### Computed density and mean nearest-neighbour distance for crystals of three elements

We calculated the density and mean nearest-neighbour distance of 9 crystals of three elements with PET-OMAD-S, using UPET 0.3.1, and collect the results here. The mean atomic mass is included for reference and follows from the formula, not from any calculation.

```
crystal   structure  density (g/cm³)  mean atomic mass (u)  mean nearest-neighbour distance (Å)
InAuSn         R-3m            9.924                 143.5                                2.833
In2BiSb        P4mm            8.216                 140.1                                3.047
Pb2SeS         R-3m            8.063                 131.4                                2.982
Al3InSb4       Pmm2            4.670                  85.4                                2.681
CdSiAs2       I-42d            5.077                  72.6                                2.434
MgHgO2         Pmmn            8.827                  64.2                                2.107
LaYO3         P-3m1            6.219                  55.2                                2.326
Na4SnO4         P-1            3.362                  30.5                                2.133
SiGeO4       C222_1            3.123                  27.5                                1.649
```

In this table, In2BiSb has the largest mean nearest-neighbour distance, at 3.047 Å, and SiGeO4 the smallest, at 1.649 Å. There is a tendency for the mean atomic mass and the mean nearest-neighbour distance to rise together, so a higher mean atomic mass usually comes with a larger mean nearest-neighbour distance. One exception is InAuSn, with a mean atomic mass of 143.5 u and a mean nearest-neighbour distance of 2.833 Å, compared with In2BiSb, with a mean atomic mass of 140.1 u and a mean nearest-neighbour distance of 3.047 Å. Its mean atomic mass is higher, but its mean nearest-neighbour distance is smaller.